# Calculated density of states near the Fermi level and change in volume per atom of point defects in crystals that contain platinum

The following table contains density of states near the Fermi level and change in volume per atom for 8 point defects in crystals that contain platinum. The values were calculated with the unnamed code at the r2SCAN level.

| crystal | crystal structure | defect | DOS within 0.4 eV of the Fermi level (states/eV per atom) | change in volume (%) |
|---|---|---|---|---|
| PtTe2 | CdI2 type | Al-doped, cell of 27 atoms | 0.300 | 3.289 |
| PtSi | Pnma | 6.25% Sn | 0.231 | 2.038 |
| Pt2Si | I4/mmm | 12.5% Zn | 0.321 | 0.699 |
| SrPt3P | P4/nmm | Al-doped, cell of 30 atoms | 0.371 | 0.388 |
| PdPt3Si2Ge2 | Pm | Al-doped, cell of 32 atoms | 0.241 | 0.066 |
| Y2ZnPt | P4/mmm | 10% Ga | 0.536 | −0.183 |
| Al3CuPt | P3m1 | Fe-doped, +2% biaxial strain in the (0001) plane, cell of 45 atoms | 0.195 | −0.431 |
| Pt2Sn3 | P6_3/mmc | 4.17% Al | 0.299 | −1.022 |

The largest change in volume per atom in the table is found for Al-doped PtTe2 (3.289 %), the smallest for Pt2Sn3 with 4.17% Al (−1.022 %). For these crystals, the density of states near the Fermi level cannot be judged from the change in volume per atom, as no clear trend is seen.